# Table of effective hole mass, effective electron mass and band gap for sheets that contain gallium

This table collects the calculated effective hole mass, effective electron mass and band gap of 9 sheets that contain gallium. All values come from PBEsol calculations carried out in VASP.

```
crystal	hole mass (mₑ)	electron mass (mₑ)	band gap (eV)
Al3GaIn2Te2Se4	2.1	0.5	1.876
Ga3H2N3	1.4	0.5	1.001
GaN	1.2	0.2	2.352
Ga3Sb3TeSe6S2	0.3	0.3	0.389
AlGaAu2Te2Se2	0.3	0.3	0.398
Al5GaTe2Se4	0.3	0.5	1.721
AlGaTl2Te2Se2	0.2	0.2	0.764
Ga3P3H2	0.2	0.1	1.333
Ga3As3H2	0.1	0.1	0.733
```

The effective electron masses and effective hole masses broadly rise together: crystals with a larger effective electron mass mostly show a larger effective hole mass. One departure from the tendency involves Ga3Sb3TeSe6S2 and GaN. Although Ga3Sb3TeSe6S2 has the larger effective electron mass of the two, at 0.3 mₑ against 0.2 mₑ, its effective hole mass of 0.3 mₑ is smaller than the 1.2 mₑ of GaN. At 2.1 mₑ, the effective hole mass of Al3GaIn2Te2Se4 is the largest in the table. The effective hole mass of Ga3As3H2, at 0.1 mₑ, is the smallest.